For 9 crystals that contain aluminium, the table shows the band gap, effective electron mass and effective hole mass. These were obtained from PBE+D3 calculations in CP2K 2026.2.

| crystal | band gap (eV) | electron mass (mₑ) | hole mass (mₑ) |
|---|---|---|---|
| Lu2AlGaO6 (C2/m) | 3.3 | 0.368 | 2.44 |
| AlB3N4 (R3m) | 3.0 | 0.457 | 0.92 |
| Al4C3 (R-3m) | 1.4 | 0.340 | 0.79 |
| Al2GaP2N (I-4m2) | 0.4 | 0.116 | 0.26 |
| Al4SbAs3 (Amm2) | 0.8 | 0.119 | 0.22 |
| Al3Sb2As (P3m1) | 0.4 | 0.097 | 0.18 |
| Al3GaSb2As2 (Pm) | 0.4 | 0.084 | 0.14 |
| AlIn3SbP3 (R3m) | 0.3 | 0.057 | 0.13 |
| Al3Ga4SbAs6 (I-4m2) | 0.6 | 0.049 | 0.12 |

- Of all crystals in the table, Lu2AlGaO6 has the largest band gap, at 3.3 eV. The smallest band gap belongs to AlIn3SbP3, at 0.3 eV.
- In most cases, a larger effective electron mass goes with a larger band gap.
- Al2GaP2N does not fit the pattern when set beside Al3Ga4SbAs6. Its effective electron mass is larger (0.116 mₑ against 0.049 mₑ). Its band gap is smaller (0.4 eV against 0.6 eV).
- Among the crystals, 5 contain antimony. Their mean band gap is 0.5 eV, against 2.0 eV for the rest.

The band gaps here come from PBE+D3. Such values are usually smaller than measured ones. Not every crystal here has been made. Calculations of this kind cannot tell whether it can be. Some are known only on paper.